Consider 11 point defects in crystals that contain tin. For each of them, change in volume per atom and distance to the site's neighbours were calculated with GFN1-xTB, using tblite, and the results are collected in the table.

```
crystal,crystal structure,defect,change in volume (%),mean distance to neighbours (Å)
SiSn,R-3m,12.5% Al,-8.6,2.5459
SiGeSn2,Pmm2,12.5% As,-6.0,2.5970
Si5Sn,P3m1,"B-doped, cell of 36 atoms",-3.3,2.2412
Si7Sn,P-43m,"B-doped, cell of 32 atoms",-3.0,2.1210
SiGeSn,P3m1,12.5% Ga,-2.0,2.5235
GeSn4,C2/m,"As-doped, cell of 30 atoms",-1.1,2.6483
Si2GeSn,Pmm2,"Ga-doped, −2.4% biaxial strain in the (001) plane, cell of 32 atoms",-1.0,2.5740
Si5Sn3,R3m,"Sb-doped, +1.6% biaxial strain in the (0001) plane, cell of 32 atoms",-0.3,2.6663
Ge3Sn,P-4m2,8.33% Al,0.0,2.4653
Mo6SnS8,R-3,6.25% Se,0.8,2.5999
Si5Ge2SnC2,R3m,25% B,1.5,2.1355
```

At the top of the range stands Si5Ge2SnC2 with 25% B, with a change in volume per atom of 1.5 %. At the bottom stands SiSn with 12.5% Al, with −8.6 %. Within this table, distance to the site's neighbours and change in volume per atom show no clear relation. Splitting the table helps. For the 8 crystals that contain silicon, the mean change in volume per atom is −2.8 %, and for the remaining ones it is −0.1 %.